This table gives calculated values of the band gaps for 10 crystals of space group P2_1/m. The calculations used PBE and were carried out in CP2K. The crystal structures used in these calculations had previously been relaxed with PBEsol. Unlike the other quantities, the mean atomic mass is determined by the formula alone and was not calculated.

| crystal | band gap (eV) | mean atomic mass (u) |
|---|---|---|
| CuAg5Sn2 | 0.000 | 105.0 |
| NiPdGe2 | 0.000 | 77.6 |
| TiIrSi2 | 0.000 | 74.1 |
| MgSb2 | 0.000 | 89.3 |
| ZrTi2FeNi2 | 0.000 | 60.0 |
| ZrHfS4 | 0.980 | 66.3 |
| GeSnO4 | 1.161 | 42.6 |
| BaSeO3 | 3.822 | 52.9 |
| HfGeO4 | 3.957 | 52.5 |
| Li2CO3 | 4.973 | 12.3 |

A larger band gap is, for the most part, accompanied by a lower mean atomic mass. A counterexample is provided by ZrHfS4 and ZrTi2FeNi2. With a band gap of 0.980 eV, ZrHfS4 exceeds the 0.000 eV of ZrTi2FeNi2 in this respect, yet its mean atomic mass is higher: 66.3 u, as opposed to 60.0 u for ZrTi2FeNi2. On average, the band gap is 3.478 eV for the 4 crystals that contain oxygen and 0.163 eV for the others.